**Crystals of four elements: formation energy and minimum direct gap**

This table holds calculated values for 18 crystals of four elements. It gives their formation energy and minimum direct gap. PBEsol in GPAW 26.7.0 was used. Mean atomic mass is fixed by the formula. It is not an output of the calculations.

| crystal | formation energy (eV/atom) | minimum direct gap (eV) | mean atomic mass (u) |
|---|---|---|---|
| MgZnAl4O8 (F-43m) | −2.847 | 4.37 | 23.26 |
| RbMg2AsSe (I-4m2) | −0.702 | 0.66 | 57.59 |
| ZnAg2SiTe4 (I-4) | −0.134 | 0.58 | 102.45 |
| AlIn2Cu3O6 (P-3m1) | −1.379 | 0.98 | 45.27 |
| LaInTeSe (R3m) | −1.144 | 1.34 | 115.08 |
| SrGaSiH (P3m1) | −0.449 | 1.05 | 46.61 |
| HfAl2PbO6 (I-42m) | −2.605 | 3.23 | 53.56 |
| MgHf2CdO6 (Pmn2_1) | −2.829 | 3.17 | 58.97 |
| GaAgTeSe (I2_12_12_1) | −0.310 | 0.22 | 96.04 |
| Mg2TaAlO6 (Fm-3m) | −2.513 | 1.65 | 35.25 |
| Sr2MgB2S6 (C2/m) | −1.236 | 1.64 | 37.59 |
| Ba3ZrTi2O9 (Cmmm) | −3.242 | 2.17 | 49.53 |
| KPb2PCl2 (P-6m2) | −0.915 | 0.46 | 92.56 |
| Rb2SI3Cl3 (R3m) | −0.943 | 1.23 | 76.67 |
| La8Te3Se3N4 (Pm) | −1.728 | 0.67 | 99.28 |
| CsRbSnCl6 (F-43m) | −1.593 | 2.52 | 61.09 |
| ZrHfTi2O8 (P2) | −3.289 | 2.85 | 41.12 |
| Cs4HfPbCl12 (R-3m) | −1.768 | 1.69 | 74.60 |

Crystals with a higher formation energy mostly have a smaller minimum direct gap. One exception is LaInTeSe. It has a higher formation energy than La8Te3Se3N4 (−1.144 eV/atom against −1.728 eV/atom), but a larger minimum direct gap (1.34 eV against 0.67 eV).

The mean minimum direct gap is 2.63 eV for the crystals that contain oxygen. There are 7 of them. The mean for all other crystals is 1.10 eV. The minimum direct gap is largest for MgZnAl4O8 (4.37 eV) and smallest for GaAgTeSe (0.22 eV).